### Results for crystals that contain magnesium: bulk modulus and volume per atom

We calculated bulk modulus and volume per atom for 8 crystals that contain magnesium. All values come from BLYP+D3(BJ) calculations carried out in SIESTA 5.4.2.

| crystal | structure | bulk modulus (GPa) | volume per atom (Å³) |
|---|---|---|---|
| Mg2ZnCdTe4 | P3m1 | 42.9 | 32.170 |
| Mg2ZnCdSe4 | P3m1 | 54.0 | 25.760 |
| Mg3Sb2 | P-3m1 | 49.1 | 24.982 |
| Mg3As2 | P-3m1 | 64.1 | 20.180 |
| Mg2Si | antifluorite | 64.8 | 20.307 |
| Mg3TeSeS | Imm2 | 48.6 | 26.496 |
| Mg3Bi2 | P-3m1 | 43.2 | 26.840 |
| MgTe | rock salt | 55.7 | 25.255 |

The highest bulk modulus in the table belongs to Mg2Si (64.8 GPa), the lowest to Mg2ZnCdTe4 (42.9 GPa). In most pairs of crystals, the one with the higher bulk modulus has the smaller volume per atom. The tendency does not hold for Mg2ZnCdSe4 and Mg3Sb2. Although the bulk modulus of Mg2ZnCdSe4 is higher (54.0 GPa compared with 49.1 GPa), its volume per atom of 25.760 Å³ is larger than the 24.982 Å³ of Mg3Sb2. The bulk modulus falls steadily along Mg3As2 64.1 GPa, Mg3Sb2 49.1 GPa, Mg3Bi2 43.2 GPa, a series in which one element moves down its group of the periodic table.